Here are 8 crystals of space group P-62m that contain tellurium. We calculated their volume per atom and density with PBEsol, using Quantum ESPRESSO 7.5.

| crystal | volume per atom (Å³) | density (g/cm³) |
|---|---|---|
| K5AgTe3 | 42.4 | 2.983 |
| KTe | 41.0 | 3.372 |
| Sc6NiTe2 | 20.9 | 5.153 |
| Sc12MnCoTe4 | 20.9 | 5.146 |
| Na2V3TeS6 | 18.2 | 3.943 |
| V3Ag2TeS6 | 16.9 | 5.625 |
| V3Au2TeS6 | 16.7 | 7.180 |
| V3Cu2TeS6 | 15.9 | 5.213 |

The volume per atom runs from 15.9 Å³ for V3Cu2TeS6 up to 42.4 Å³ for K5AgTe3. The volume per atom and the density mostly pull in opposite directions. The crystals with the larger volume per atom tend to have the lower density.

But look at Sc6NiTe2 and Na2V3TeS6. Sc6NiTe2 has the larger volume per atom, 20.9 Å³ against 18.2 Å³. Yet its density is higher: 5.153 g/cm³ against 3.943 g/cm³. Sc6NiTe2 has more room per atom than Na2V3TeS6. Still, Sc6NiTe2 is the denser one. That is because its atoms are heavier on average: 64.8 u against 43.2 u. Density is mass per atom divided by volume per atom. The mass difference is the whole story here. Take V3Cu2TeS6 15.9 Å³, V3Ag2TeS6 16.9 Å³, V3Au2TeS6 16.7 Å³. One element swaps for the next one down the group. The volume per atom has no steady trend.